Crystals of space group Pnma, calculated minimum direct gaps

SIESTA 5.4.2 calculations with LDA gave the minimum direct gaps of the 17 crystals of space group Pnma tabulated below. The structures used here are those relaxed with PBEsol. Mean atomic masses follow from the formulas, not from the calculations.

| crystal | minimum direct gap (eV) | mean atomic mass (u) |
|---|---|---|
| Ca2SiO4 | 4.3 | 24.61 |
| NaTaO3 | 2.5 | 50.39 |
| NaNbO3 | 1.9 | 32.78 |
| CaCO3 | 4.0 | 20.02 |
| NaLiTe | 2.2 | 52.51 |
| SrHfO3 | 4.1 | 62.82 |
| YAlO3 | 5.7 | 32.78 |
| SrCO3 | 4.3 | 29.53 |
| NbVO5 | 1.9 | 31.98 |
| CsPbBr3 | 2.8 | 115.96 |
| NaSbO3 | 1.3 | 38.55 |
| SrF2 | 7.0 | 41.87 |
| BaF2 | 6.9 | 58.44 |
| CaF2 | 7.5 | 26.02 |
| Ba2SiO4 | 4.8 | 52.39 |
| HfPbO3 | 2.6 | 86.74 |
| BaCO3 | 4.4 | 39.47 |

The mean atomic mass shows no clear dependence on the minimum direct gap in these data.